# Computed surface energy, work function and mean nearest-neighbour distance for a set of films with (010) faces

We calculated the surface energy, work function and mean nearest-neighbour distance of 16 films with (010) faces with PBEsol, using VASP, and the results are collected in the following table.

```
crystal         crystal structure    film  surface energy (J/m²)  work function (eV)  mean nearest-neighbour distance (Å)
Ta3CN2(010)                  Imm2   9.0 Å                    3.8                 4.7                                 2.04
NaLiTi2O4(010)               C2/m   7.3 Å                    1.4                 2.1                                 1.98
AuSe(010)                    C2/m   5.6 Å                    0.8                 4.8                                 2.46
YSc2AlN4(010)                  Cm   4.7 Å                    2.9                 3.6                                 2.04
Fe3Ni2(010)                  Fmmm   3.8 Å                    2.6                 4.8                                 2.36
GaNi2Bi(010)               Pmc2_1   6.0 Å                    0.7                 3.9                                 2.42
Pd3P(010)                    Pnma   7.4 Å                    1.5                 4.8                                 2.28
InSe(010)                    Pnnm  16.6 Å                    0.6                 4.3                                 2.69
Sc2AlN3(010)                 C2/c   4.6 Å                    3.0                 3.5                                 2.06
NbMo2(010)                   Fmmm  11.3 Å                    2.9                 4.6                                 2.69
Hf4CN(010)                   Cmmm   7.5 Å                    2.4                 3.5                                 2.21
PtIrSi2(010)               Pmc2_1  12.0 Å                    2.4                 4.8                                 2.38
Al2InSb3(010)                Imm2   6.7 Å                    0.6                 4.9                                 2.70
CoNiB(010)                   Ima2   9.8 Å                    3.2                 4.4                                 2.01
Co2P(010)                    Pnma   5.2 Å                    2.5                 5.0                                 2.18
CsRb(010)                  P2_1/m  16.8 Å                    0.1                 2.2                                 4.94
```

The largest mean nearest-neighbour distance in the table is that of CsRb(010), at 4.94 Å, whereas NaLiTi2O4(010), at 1.98 Å, has the smallest. In general, a higher surface energy is accompanied by a smaller mean nearest-neighbour distance. One departure from the trend involves NbMo2(010) and NaLiTi2O4(010): NbMo2(010) has the higher surface energy of the two (2.9 J/m² versus 1.4 J/m²) but the larger mean nearest-neighbour distance (2.69 Å versus 1.98 Å).